**Volume per atom, density of states near the Fermi level and formation energy of crystals that contain silicon**

The table below lists 8 crystals that contain silicon with their volume per atom, density of states near the Fermi level and formation energy. All values were calculated with optB88-vdW in SIESTA 5.4.2.

```
crystal      structure  volume per atom (Å³)  DOS within 0.2 eV of the Fermi level (states/eV per atom)  formation energy (eV/atom)
Si4Ge2PbC3         R3m                 15.94                                                        0.1                        0.14
Si3GeC2           Imm2                 13.72                                                        0.1                        0.12
NiPdPtSi6         Imm2                 15.89                                                        0.3                       −0.19
Ti3NbSi2C2        Pmm2                 14.06                                                        0.7                       −0.33
Ni3IrSi3Ge          Pm                 13.53                                                        0.3                       −0.40
ZrSi              Cmmm                 18.60                                                        0.5                       −0.53
ZrNbNi4Si4        Cmmm                 13.56                                                        0.6                       −0.62
Ti3Ir3SiGe2         P3                 15.50                                                        0.7                       −0.75
```

The formation energy and the density of states near the Fermi level tend to move in opposite directions: where the formation energy is higher, the density of states near the Fermi level is usually lower. Ti3NbSi2C2 and ZrSi go against this tendency. With a formation energy of −0.33 eV/atom, Ti3NbSi2C2 is above ZrSi (−0.53 eV/atom), while the density of states near the Fermi level of Ti3NbSi2C2, 0.7 states/eV per atom, is higher than that of ZrSi, 0.5 states/eV per atom. The mean density of states near the Fermi level is 0.3 states/eV per atom for the 4 crystals that contain germanium and 0.5 states/eV per atom for all others.